**Table of gallium-doped crystals with maximum gap near the Fermi level and substitution energy**

What follows is a table of 11 gallium-doped crystals. The maximum gap near the Fermi level and substitution energy in it were calculated at the PBEsol level with VASP.

```
crystal    crystal structure                                                               defect  max. gap near the Fermi level (eV)  substitution energy (eV)
AlInP2                 P-4m2                                           Ga-doped, cell of 32 atoms                                1.50                      0.40
SiO2                  C222_1                                           Ga-doped, cell of 36 atoms                                5.30                      5.78
Al2O3                   R-3c                                           Ga-doped, cell of 40 atoms                                5.64                      3.09
Zn2GeSnO6                 R3                                           Ga-doped, cell of 40 atoms                                1.48                      1.27
C                    diamond  Ga-doped, +0.5% biaxial strain in the (111) plane, cell of 32 atoms                                3.12                      7.70
Mg4ZnO5                 R-3m                                           Ga-doped, cell of 40 atoms                                2.94                      1.39
ZnSiO3                   R32                                           Ga-doped, cell of 40 atoms                                3.07                      3.55
Si9Ge                    R3m                                           Ga-doped, cell of 40 atoms                                0.27                      0.63
ZrHfGe2O8                I-4                                           Ga-doped, cell of 24 atoms                                4.04                      1.62
In2CdSe4               P-42m                                           Ga-doped, cell of 28 atoms                                0.77                      0.58
SiGe3O8                 Pmmm                                           Ga-doped, cell of 48 atoms                                2.35                      1.22
```

If you sort by maximum gap near the Fermi level, Ga-doped Al2O3 comes out on top with 5.64 eV and Ga-doped Si9Ge at the bottom with 0.27 eV. As a rough rule, crystals with a higher substitution energy here also tend to have a larger maximum gap near the Fermi level, though not in every case. Compare Ga-doped C with Ga-doped Al2O3. Although Ga-doped C has the higher substitution energy, 7.70 eV against 3.09 eV, its maximum gap near the Fermi level of 3.12 eV is smaller than that of Ga-doped Al2O3, 5.64 eV.